SevenNet calculations at the SevenNet-0 level provide the density, elastic constant C44 and transverse speed of sound listed here for 17 crystals of space group P-3m1.

| crystal | density (g/cm³) | C44 (GPa) | transverse speed of sound (km/s) |
|---|---|---|---|
| K2TiF6 | 2.84 | 4.3 | 1.773 |
| SnSiO4 | 2.59 | 17.5 | 3.160 |
| Fe8Ni3Cu | 8.17 | 24.9 | 1.713 |
| Cd2SnSe3 | 6.40 | 26.0 | 1.849 |
| Ce2ZrS6 | 4.59 | 26.6 | 2.064 |
| SrPb2F6 | 6.47 | 28.2 | 2.011 |
| NiAgSn2 | 8.19 | 29.8 | 1.612 |
| Ba3SeO2 | 5.48 | 30.0 | 2.043 |
| CoRh | 10.55 | 49.4 | 2.496 |
| Hf2SeN2 | 10.21 | 49.7 | 2.282 |
| MnCr2Sb3 | 7.11 | 58.2 | 2.193 |
| LaCe2O3 | 8.04 | 63.8 | 2.594 |
| Hf3Mo3C2N4 | 10.97 | 76.5 | 2.805 |
| Nb2GeO6 | 5.89 | 95.9 | 3.677 |
| HfTiN2 | 9.86 | 114.9 | 3.465 |
| TaMoC2 | 11.12 | 116.1 | 3.192 |
| Ti2MoN3 | 6.61 | 125.7 | 3.709 |

Where the elastic constant C44 is higher, the transverse speed of sound tends to be higher too. Not every pair follows this. For Ba3SeO2, the elastic constant C44 is higher than for SnSiO4 (30.0 GPa against 17.5 GPa), but the transverse speed of sound is lower (2.043 km/s against 3.160 km/s). With 3.709 km/s, Ti2MoN3 has the highest transverse speed of sound listed, while NiAgSn2 has the lowest at 1.612 km/s.